**Volume per atom, formation energy and net spin moment per atom of crystals of space group Fm-3m**

The volume per atom, formation energy and net spin moment per atom of 13 crystals of space group Fm-3m were computed at the PBE level with VASP. The table below collects the results. The mean atomic mass was not a result of the calculations. It followed directly from the formula. Whether each of these crystals can actually be made was not shown by the calculations. Some of them exist only on paper.

| crystal | volume per atom (Å³) | formation energy (eV/atom) | net moment per atom (μB) | mean atomic mass (u) |
|---|---|---|---|---|
| TaFePb2Se6 | 25.34 | -0.18 | 0.41 | 112.50 |
| Ta6Ga16Ni6Pd | 14.69 | -0.23 | 0.00 | 91.72 |
| Sc6Mn16Pd7 | 16.33 | -0.07 | 1.80 | 65.30 |
| Fe20Pd3As6 | 13.35 | 0.08 | 1.58 | 65.02 |
| Sc6Ga16Ni7 | 15.44 | -0.52 | 0.00 | 61.94 |
| Nb6Fe8Ni8Si7 | 12.29 | -0.50 | 0.07 | 57.60 |
| Zr6Fe16Si7 | 12.92 | -0.56 | 0.18 | 56.46 |
| Co21Sn2B6 | 10.15 | -0.18 | 0.68 | 53.10 |
| InCo22B6 | 9.98 | -0.10 | 0.92 | 50.90 |
| Sc6Zn8Al8Ni7 | 15.18 | -0.50 | 0.00 | 48.95 |
| Cr2Ni21B6 | 9.82 | -0.21 | 0.24 | 48.32 |
| Mg3Mn20P6 | 12.24 | -0.21 | 0.87 | 46.81 |
| Sr2MnCoO6 | 11.38 | -1.97 | 0.58 | 38.51 |

As a tendency, the formation energy was higher for crystals with a larger net spin moment per atom. One exception was Sr2MnCoO6: its net spin moment per atom was larger than that of Ta6Ga16Ni6Pd (0.58 μB against 0.00 μB), yet its formation energy was lower (-1.97 eV/atom against -0.23 eV/atom).